# Point defects in crystals that contain silicon compared by distance to the site's neighbours, substitution energy and change in volume per atom

This table holds 10 point defects in crystals that contain silicon. Each row gives the distance to the site's neighbours, substitution energy and change in volume per atom, calculated with PET-OMAD-S in UPET.

| crystal | crystal structure | defect | mean distance to neighbours (Å) | substitution energy (eV) | change in volume (%) |
|---|---|---|---|---|---|
| Si5C | C2/m | P-doped, cell of 36 atoms | 1.9007 | −0.89 | 3.2 |
| Si5SnC6 | P3m1 | N-doped, cell of 48 atoms | 1.9512 | −1.15 | −0.3 |
| SiO2 | P4_2/mnm | Hf-doped, cell of 24 atoms | 1.9965 | −0.10 | 7.6 |
| Si3Ge | Pmm2 | In-doped, +1% biaxial strain in the (100) plane, cell of 32 atoms | 2.5268 | 0.91 | 1.0 |
| SiSn | R-3m | Ga-doped, cell of 28 atoms | 2.5331 | −0.60 | 0.0 |
| SiAs2 | Pa-3 | Te-doped, cell of 24 atoms | 2.6682 | 0.48 | 2.5 |
| ZrTi2PtSi4 | Pm | Al-doped, cell of 32 atoms | 2.6728 | 0.15 | 0.6 |
| RuSi | P2_13 | Ga-doped, cell of 32 atoms | 2.7180 | 0.86 | 0.4 |
| ZrTiSi4 | F222 | Hf-doped, cell of 36 atoms | 2.7335 | 0.10 | −0.2 |
| Si5Ge6Sn | Pmm2 | Bi-doped, cell of 24 atoms | 2.7566 | 1.13 | 3.1 |

N-doped Si5SnC6 shows the smallest change in volume per atom, −0.3 %. Hf-doped SiO2 shows the largest, 7.6 %. In this table the substitution energy and the change in volume per atom show no clear relation. All defects here are neutral, and we take their energies for atoms exchanged with the pure elements.